Crystals that contain lead and their calculated heat capacity at 300 K and Young's modulus

For 6 crystals that contain lead the table gives heat capacity at 300 K and Young's modulus. The numbers were calculated with r2SCAN, run in VASP 6.6.1.

| crystal | isobaric heat capacity at 300 K (J/(K·mol of atoms)) | Young's modulus (GPa) |
|---|---|---|
| Ca3PbF8 (Pm-3m) | 23 | 98 |
| Si3Pb (Fmm2) | 22 | 88 |
| CaPbF4 (P4/mmm) | 24 | 87 |
| PbF2 (fluorite) | 25 | 67 |
| Si2SnPbO8 (Cmmm) | 17 | 302 |
| CaPb3F8 (Pm-3m) | 24 | 77 |

The heat capacity at 300 K spans from Si2SnPbO8, at 17 J/(K·mol of atoms), to PbF2, at 25 J/(K·mol of atoms). As the Young's modulus goes up, the heat capacity at 300 K mostly goes down. Take Ca3PbF8 and Si3Pb: the Young's modulus is higher for Ca3PbF8 (98 GPa against 88 GPa), but the heat capacity at 300 K is higher (23 J/(K·mol of atoms) against 22 J/(K·mol of atoms)).